# Summary of minimum optical phonon frequency and volume per atom for crystals of space group Amm2

The table below lists the minimum optical phonon frequency and volume per atom of 9 crystals of space group Amm2. All values were calculated with PET-MAD-S 1.6 in UPET.

| crystal | min. optical phonon at Γ (cm⁻¹) | volume per atom (Å³) |
|---|---|---|
| ZrHf3N2 | 35.88 | 15.480 |
| Sc3Al2BN6 | -657.33 | 11.189 |
| Pd2Pt4Ge3 | 39.16 | 15.435 |
| TiTa2CN2 | 168.52 | 11.401 |
| ZrNbSi4 | 132.08 | 15.733 |
| Mg4H7F | 121.89 | 10.152 |
| ZnHg3Se4 | 15.90 | 27.857 |
| HfNbSi4 | 115.36 | 15.425 |
| TiNbSi4 | 155.35 | 14.389 |

At the upper end of the minimum optical phonon frequency values is TiTa2CN2, with 168.52 cm⁻¹. At the lower end is Sc3Al2BN6, with -657.33 cm⁻¹. There is no clear connection between the minimum optical phonon frequency and the volume per atom of these crystals. For TiNbSi4 155.35 cm⁻¹, ZrNbSi4 132.08 cm⁻¹, HfNbSi4 115.36 cm⁻¹, where a single element moves down its group, the minimum optical phonon frequency goes down at each step. Splitting the table by whether the crystals contain nitrogen gives 3 crystals with a mean minimum optical phonon frequency of -150.98 cm⁻¹, and a mean of 96.62 cm⁻¹ for the rest.

Negative values in the phonon frequency table are the usual way of listing imaginary frequencies. Any such entry means the structure, as given, is not stable.